# Crystals of space group P3m1 that contain platinum: calculated minimum optical phonon frequency, phonon-limited resistivity at 300 K, lattice parameter a and electron mean free path at 300 K

For 9 crystals of space group P3m1 that contain platinum I calculated the minimum optical phonon frequency, phonon-limited resistivity at 300 K, lattice parameter a and electron mean free path at 300 K with PBEsol in the unnamed plane-wave code. The results are in the table that follows.

| crystal | min. optical phonon at Γ (cm⁻¹) | resistivity from phonons at 300 K (μΩ cm) | a (Å) | electron mean free path at 300 K (nm) |
|---|---|---|---|---|
| Al3NiPt | 148.9 | 6 | 4.113 | 28.9 |
| Cu3AgPt2 | 39.1 | 3 | 2.702 | 28.7 |
| AlCuPt2 | 54.1 | 6 | 2.769 | 20.1 |
| Al3CuPt | 115.4 | 9 | 4.196 | 19.9 |
| Al2CuPt | 80.6 | 8 | 2.838 | 13.6 |
| InAuPtSn | 72.6 | 10 | 4.229 | 10.7 |
| CuPtIrRu | 60.6 | 14 | 2.696 | 4.8 |
| Pt2RhIr | 56.6 | 13 | 2.725 | 4.6 |
| AgPt2Ru | 43.3 | 25 | 2.735 | 3.9 |

I find the highest minimum optical phonon frequency for Al3NiPt, 148.9 cm⁻¹, and the lowest minimum optical phonon frequency for Cu3AgPt2, 39.1 cm⁻¹. In general, a larger lattice parameter a goes with a higher minimum optical phonon frequency in this set, with some exceptions. An example against the trend: AgPt2Ru has a larger lattice parameter a than CuPtIrRu, 2.735 Å compared with 2.696 Å, and still a lower minimum optical phonon frequency, 43.3 cm⁻¹ compared with 60.6 cm⁻¹. The 4 crystals that contain aluminium have a mean minimum optical phonon frequency of 99.8 cm⁻¹. For the others the mean is 54.4 cm⁻¹.